## Ruthenium vacancies and their maximum shift of a host atom, outward shift of the neighbours, density of states near the Fermi level and defect formation energy

Here we collect the maximum shift of a host atom, outward shift of the neighbours, density of states near the Fermi level and defect formation energy of 8 ruthenium vacancies. The values come from calculations with PBEsol, run in the unnamed plane-wave code.

```
crystal      crystal structure                                      defect  max. shift of a host atom (Å)  mean outward shift of neighbours (Å)  DOS within 0.4 eV of the Fermi level (states/eV per atom)  defect formation energy (eV)
AlRu                 CsCl type                Ru vacancy, cell of 31 atoms                            0.0                                  0.01                                                       0.71                         1.696
RhRu11                    Amm2  Ru vacancy (site 7 of 8), cell of 35 atoms                            0.0                                  0.00                                                       0.87                         3.011
Ru7Mo                     Cmm2  Ru vacancy (site 4 of 4), cell of 31 atoms                            0.0                                 -0.01                                                       0.94                         3.506
Nb3Ru                   P4/mmm                Ru vacancy, cell of 31 atoms                            0.0                                 -0.04                                                       0.71                         3.458
In2Ru                     Fddd                Ru vacancy, cell of 23 atoms                            0.1                                 -0.01                                                       0.32                         0.945
Al3NiRu                   I4mm                Ru vacancy, cell of 24 atoms                            0.2                                 -0.03                                                       0.37                         2.103
Ta6NbCu2Ru5                 Pm  Ru vacancy (site 1 of 5), cell of 27 atoms                            0.4                                 -0.04                                                       0.65                         2.348
RuWN                    P4/nmm                Ru vacancy, cell of 23 atoms                            0.7                                 -0.11                                                       0.67                         1.946
```

The density of states near the Fermi level is highest for the Ru vacancy in Ru7Mo, at 0.94 states/eV per atom. It is lowest for the Ru vacancy in In2Ru, at 0.32 states/eV per atom. In most cases, a higher defect formation energy comes with a higher density of states near the Fermi level. The Ru vacancy in Ta6NbCu2Ru5 and the Ru vacancy in AlRu break the pattern. The defect formation energy is 2.348 eV for the Ru vacancy in Ta6NbCu2Ru5 and 1.696 eV for the Ru vacancy in AlRu. The density of states near the Fermi level is 0.65 states/eV per atom for the Ru vacancy in Ta6NbCu2Ru5 and 0.71 states/eV per atom for the Ru vacancy in AlRu, so that of the Ru vacancy in Ta6NbCu2Ru5 is lower. Defects here are neutral. Their energies refer to the pure elements as the source and sink of atoms.